**Crystals of space group R-3m and their calculated densities of states near the Fermi level**

For 13 crystals of space group R-3m, the densities of states near the Fermi level listed in the table are results of calculations carried out with GPAW at the PBEsol+D3(BJ) level. All crystals were first relaxed at the PBEsol level, and these structures were then used throughout. Mean atomic masses are included for reference and follow from the formulas rather than from any calculation.

| crystal | mean atomic mass (u) | DOS within 0.2 eV of the Fermi level (states/eV per atom) |
|---|---|---|
| Li3Al2 | 15.0 | 0.19 |
| MgCuO2 | 30.0 | 0.78 |
| Li3Ga2 | 32.1 | 0.18 |
| Li3In2 | 50.1 | 0.20 |
| SnP3 | 52.9 | 0.22 |
| InCuSe2 | 84.1 | 0.50 |
| InAuO2 | 85.9 | 0.17 |
| InAgSe2 | 95.2 | 0.37 |
| InAuSe2 | 117.4 | 0.51 |
| Lu2BiP | 147.5 | 0.33 |
| La2Au4HgGe | 167.4 | 0.44 |
| Lu2BiSb | 170.2 | 0.16 |
| SnBi3 | 186.4 | 0.53 |

Of the crystals in the table, MgCuO2 has the highest density of states near the Fermi level, at 0.78 states/eV per atom, while Lu2BiSb has the lowest, at 0.16 states/eV per atom. Knowing the mean atomic mass of a crystal in this set says little about its density of states near the Fermi level, since the two vary without any evident pattern. The comparison of La2Au4HgGe and Lu2BiSb is instructive: their mean atomic masses, 167.4 u and 170.2 u, nearly coincide, yet their densities of states near the Fermi level of 0.44 states/eV per atom and 0.16 states/eV per atom are clearly apart.